Comparing density, formation energy, mean nearest-neighbour distance and band gap across crystals that contain mercury

Here we look at 8 crystals that contain mercury. For each one the table gives density, formation energy, mean nearest-neighbour distance and band gap, calculated with RPBE using SIESTA.

| crystal | structure | density (g/cm³) | formation energy (eV/atom) | mean nearest-neighbour distance (Å) | band gap (eV) |
|---|---|---|---|---|---|
| Mg2HgS3 | P6_3mc | 3.8 | -1.1313 | 2.523 | 1.390 |
| Cd2HgS3 | P6_3mc | 5.4 | -0.6390 | 2.589 | 0.702 |
| Cd6HgTe7 | R3m | 5.5 | -0.4402 | 2.913 | 0.362 |
| Hg4TeS3 | P-4m2 | 7.3 | -0.4003 | 2.643 | 0.000 |
| NaLiHg | P-6m2 | 5.4 | -0.2289 | 3.012 | 0.000 |
| CaHg5 | P6/mmm | 11.5 | -0.1466 | 3.046 | 0.000 |
| HgSiCS | P3m1 | 6.8 | 0.2621 | 2.110 | 0.203 |
| Zn4GaHgOs2 | R-3m | 12.3 | 0.3138 | 2.671 | 0.000 |

Compare the columns for band gap and formation energy. Where the band gap is larger, the formation energy is mostly lower. HgSiCS and Hg4TeS3 go against this tendency. HgSiCS has the larger band gap of the two (0.203 eV and 0.000 eV), but its formation energy of 0.2621 eV/atom is higher than that of Hg4TeS3, which is -0.4003 eV/atom. The 4 crystals that contain sulfur have a mean band gap of 0.574 eV. For the rest, the mean is 0.090 eV.